## Calculated surface energy and electron affinity for films that contain oxygen

I calculated the surface energy and electron affinity of 9 films that contain oxygen with PW91 in SIESTA 5.4.2, and the table below lists the results.

```
crystal        crystal structure    film  surface energy (J/m²)  electron affinity (eV)
BaO2(001)                 I4/mmm  13.8 Å                   0.27                   1.701
GeO2(0001)                P3_121  11.5 Å                   0.60                   5.088
ZnCdO2(110)               P4/mmm   4.5 Å                   0.64                   4.529
YTaO4(010)                  P2/c  16.3 Å                   0.68                   3.349
TaInO4(010)                 P2/c  11.6 Å                   0.76                   4.179
SnO2(100)                 rutile  12.0 Å                   1.09                   6.868
Au2O3(010)                  Fdd2   9.7 Å                   1.24                   6.321
MgZnO2(11-20)               R-3m   4.5 Å                   2.12                   3.781
Mg2ZnO3(001)                Immm   9.1 Å                   2.21                   2.723
```

In this set the electron affinity is smallest for BaO2(001) (1.701 eV) and largest for SnO2(100) (6.868 eV). There is no clear tendency linking the surface energy to the electron affinity among these crystals.